Change in volume per atom and distance to the site's neighbours of point defects in crystals that contain germanium

The table below has 17 point defects in crystals that contain germanium in it. The columns are change in volume per atom and distance to the site's neighbours. None of it is measured. It all comes from PBEsol runs in VASP.

| crystal | crystal structure | defect | change in volume (%) | mean distance to neighbours (Å) |
|---|---|---|---|---|
| SiGe5Sn4 | R3m | 20% N | -7.9 | 2.3708 |
| Si5Ge3 | P-43m | N-doped, cell of 32 atoms | -3.3 | 2.0721 |
| SiGe | R-3m | 12.5% Al, −1% biaxial strain in the (0001) plane | 0.8 | 2.4097 |
| SiGe3O8 | R-3 | Al-doped, cell of 24 atoms | -0.3 | 1.9428 |
| Ge11Sn5 | P3m1 | 20% Bi | 2.3 | 2.7730 |
| Ge | P6_3/mmc | 25% Sb, +1.5% biaxial strain in the (0001) plane | 12.8 | 2.7089 |
| TiGe2 | Fddd | 12.5% Hf | 1.5 | 2.8146 |
| Si3Ge5 | P3m1 | 20% P | -3.1 | 2.3270 |
| Si9Ge5 | R3m | 20% Bi | 5.9 | 2.7318 |
| Si4Ge | R3m | 25% Ga | 0.2 | 2.4176 |
| Si10GeSn | Cm | 10% P | -1.5 | 2.3375 |
| Si5Ge3Sn2 | R3m | 25% Sb | 0.1 | 2.6105 |
| Si2GeO6 | C2 | 4.17% N | 0.3 | 1.7679 |
| SiGe2Sn | P-4m2 | 6.25% Sb | 2.0 | 2.7199 |
| Ni4Si3Ge | R3 | 25% Fe | -2.4 | 2.5695 |
| Si2Ge5Sn3 | R3m | 20% As | 1.1 | 2.5002 |
| WSiGe | P4/mmm | 12.5% Zn | 0.5 | 2.6649 |

The change in volume per atom runs from -7.9 % for SiGe5Sn4 with 20% N up to 12.8 % for Ge with 25% Sb. Put the change in volume per atom next to the distance to the site's neighbours. Mostly, when one goes up, so does the other.

But look at Si2GeO6 with 4.17% N and SiGe5Sn4 with 20% N. Si2GeO6 with 4.17% N has the larger change in volume per atom, 0.3 % against -7.9 %. Yet its distance to the site's neighbours is smaller: 1.7679 Å against 2.3708 Å. Now group them. Crystals that contain silicon: 14 of them, mean change in volume per atom -0.5 %. All the others: mean change in volume per atom 5.5 %.